Here we compare 8 crystals of space group P4/mmm that contain fluorine in terms of their minimum direct gaps. The values were computed with G0W0@PBE, using VASP. The geometries used here come from an earlier relaxation with PBE. It should be kept in mind that the mean atomic mass follows from the formula alone and is not a computed result.

```
crystal   minimum direct gap (eV)  mean atomic mass (u)
Li2ClF                       9.78                  17.1
Na2CaOF2                     4.51                  23.3
CaZnF4                       7.36                  30.2
SrMgF4                       9.20                  31.3
SrCaF4                      10.06                  33.9
CaCdF4                       7.11                  38.1
BaSrF4                       9.61                  50.2
BaCdF4                       6.57                  54.3
```

No clear connection between the mean atomic mass and the minimum direct gap emerges from these data. A useful split is between the 3 crystals that contain strontium and the others. The mean minimum direct gap is 9.62 eV for the former and 7.07 eV for the latter. Of the crystals in the table, SrCaF4 has the largest minimum direct gap, at 10.06 eV, and Na2CaOF2 the smallest, at 4.51 eV.